## Results of a calculation of Fermi velocity and density of states near the Fermi level for crystals of two elements

The following table gives calculated values of Fermi velocity and density of states near the Fermi level for 10 crystals of two elements. The calculations were carried out in Elk at the PBEsol level. The geometries entering the calculations had been obtained earlier by relaxation with PBE. Unlike the other columns, the mean atomic mass was not calculated but derived from the formula of each crystal.

```
crystal,mean atomic mass (u),mean Fermi velocity (×10⁵ m/s),DOS within 0.2 eV of the Fermi level (states/eV per atom)
NiB (CsCl type),35,5.8,0.463
ErH2 (fluorite),56,0.5,2.410
LiIn (CsCl type),61,12.2,0.314
AlRu (WC type),64,6.1,0.537
AlIn (CsCl type),71,14.1,0.465
MnRh (CsCl type),79,3.9,0.808
RhGe (CsCl type),88,3.5,1.183
ScPd3 (Cu3Au type),91,3.7,0.660
LiPb (CsCl type),107,13.6,0.357
ZnAu (CsCl type),131,14.4,0.246
```

As a rule, though not without exceptions, the crystals with a higher Fermi velocity are those with a lower density of states near the Fermi level. An exception to the trend appears when AlIn is compared with LiIn. The Fermi velocity of AlIn, 14.1 ×10⁵ m/s, is higher than that of LiIn, 12.2 ×10⁵ m/s, and still its density of states near the Fermi level is higher, 0.465 states/eV per atom against 0.314 states/eV per atom. The Fermi velocity spans a range from 0.5 ×10⁵ m/s for ErH2 up to 14.4 ×10⁵ m/s for ZnAu.